This table holds calculated values of substitution energy and gap between filled and empty levels for 11 point defects in crystals that contain silicon. The calculations used r2SCAN+D3(BJ) and were run in the unnamed plane-wave code.

| crystal | crystal structure | defect | substitution energy (eV) | gap between filled and empty levels (eV) |
|---|---|---|---|---|
| In2Si2O7 | C2/m | Zr-doped, cell of 44 atoms | -3.230 | 0.00 |
| RuSi | P2_13 | Re-doped, cell of 32 atoms | 0.938 | 0.00 |
| Si2GeN4 | Imma | O-doped, cell of 28 atoms | -0.352 | 0.00 |
| SiB3 | Imma | Bi-doped, cell of 64 atoms | 2.855 | 0.00 |
| SiS2 | P2_1/c | In-doped, cell of 36 atoms | 2.018 | 0.00 |
| SiC | P6_3mc | Mg-doped, cell of 48 atoms | 4.283 | 0.17 |
| HfSiC2 | P3m1 | P-doped, cell of 36 atoms | -0.747 | 0.00 |
| ZnCdSi2As4 | I-4 | Hg-doped, cell of 64 atoms | 0.876 | 1.29 |
| Si3SnO8 | Immm | In-doped, cell of 48 atoms | 2.631 | 0.00 |
| ScSiSe3 | – | Ge-doped, sheet, cell of 40 atoms | 0.529 | 1.59 |
| SiO2 | P4_2/mnm | Be-doped, cell of 48 atoms | 5.843 | 0.00 |

We find no clear link between the substitution energy and the gap between filled and empty levels for this set of crystals. The substitution energy is highest for Be-doped SiO2 at 5.843 eV and lowest for Zr-doped In2Si2O7 at -3.230 eV. Energies below refer to neutral defects, with atoms added or removed by exchange with the pure elements.